The entries of the following table give the densities of states near the Fermi level of 18 crystals that contain arsenic, as computed with WC in Quantum ESPRESSO 7.5. Structural relaxation had been carried out with PBEsol before the properties were calculated. The column for the mean atomic mass requires no calculation, as its values are determined by the chemical formula alone.

```
crystal     structure  DOS within 0.2 eV of the Fermi level (states/eV per atom)  mean atomic mass (u)
AlGaAsN          P3m1                                                      0.094                  46.4
Cu3AsP           Pmm2                                                      0.482                  59.3
SrLiMnAs2       I-4m2                                                      0.323                  59.9
KFe2As2        I4/mmm                                                      0.837                  60.1
CrAs        NiAs type                                                      0.594                  63.5
FeAs        rock salt                                                      1.474                  65.4
CoAs             Pnma                                                      0.619                  66.9
CoAs         wurtzite                                                      0.877                  66.9
BaNi2AsP         I4mm                                                      0.751                  72.1
GaIn2As2N        P3m1                                                      0.125                  77.2
BaCu4As2         R-3m                                                      0.292                  77.3
In2AsN            R3m                                                      0.189                  79.6
BaNi2As2       I4/mmm                                                      0.763                  80.9
La2GaNi2As       Imm2                                                      0.635                  90.0
SrMnAuAs2       I-4m2                                                      0.261                  97.9
GePbAs2          Fdd2                                                      0.373                 107.4
BaInAs         I4_1md                                                      0.366                 109.0
Hg4As            R-3m                                                      0.472                 175.5
```

Here the density of states near the Fermi level varies without any evident dependence on the mean atomic mass. The density of states near the Fermi level ranges from 0.094 states/eV per atom for AlGaAsN to 1.474 states/eV per atom for FeAs. For In2AsN and BaNi2As2, the mean atomic mass takes almost the same value (79.6 u and 80.9 u), whereas the density of states near the Fermi level clearly does not (0.189 states/eV per atom and 0.763 states/eV per atom).